The table lists the maximum atomic spin moment, density and mean nearest-neighbour distance of 11 crystals of space group Pmm2 that contain platinum, calculated with PBEsol in VASP.

```
crystal	max. spin moment of an atom (μB)	density (g/cm³)	mean nearest-neighbour distance (Å)
Al6Co2Ni2CuPt	0.5	7.4	2.48
Al8Co3NiCu3Pt	0.5	7.1	2.49
Al8Co3Cu3Pt2	0.6	8.0	2.51
CoCu5AgPt	1.5	11.4	2.52
Co2NiCuPt2	1.8	14.2	2.54
MnFe2Ni6Pt3	3.4	12.7	2.55
Mn2FeCu4Pt	3.6	10.4	2.56
FeNiPt2	3.0	15.8	2.61
Fe2PdPt	3.0	12.9	2.63
MnCoPt6	3.6	18.6	2.69
MnFe2Pd4Pt5	3.7	15.2	2.70
```

Maximum atomic spin moment and mean nearest-neighbour distance mostly rise together: a larger maximum atomic spin moment usually means a larger mean nearest-neighbour distance. An exception: the maximum atomic spin moment of Mn2FeCu4Pt is larger than that of Fe2PdPt (3.6 μB against 3.0 μB), but its mean nearest-neighbour distance is smaller (2.56 Å against 2.63 Å).